# The band gap, lattice parameter a and elastic constant C12 of crystals of the CsCl type that contain bromine

Set out below are the band gap, lattice parameter a and elastic constant C12 of 6 crystals of the CsCl type that contain bromine. Every value was calculated with VASP, using PBEsol.

| crystal | band gap (eV) | a (Å) | C12 (GPa) |
|---|---|---|---|
| AgBr | 0.0 | 3.491 | 37.22 |
| InBr | 0.6 | 3.877 | 21.70 |
| TlBr | 1.6 | 3.914 | 18.81 |
| KBr | 3.9 | 3.936 | 5.72 |
| RbBr | 4.0 | 4.075 | 7.04 |
| CsBr | 4.4 | 4.247 | 8.14 |

The band gap ranges from 0.0 eV for AgBr to 4.4 eV for CsBr. The order by lattice parameter a and the order by band gap coincide completely in this table. A steady rise in band gap is seen in the series KBr 3.9 eV, RbBr 4.0 eV, CsBr 4.4 eV, where only one element changes, moving down its group. A similar lattice parameter a does not guarantee a similar band gap: TlBr (3.914 Å) and KBr (3.936 Å) have band gaps of 1.6 eV and 3.9 eV respectively.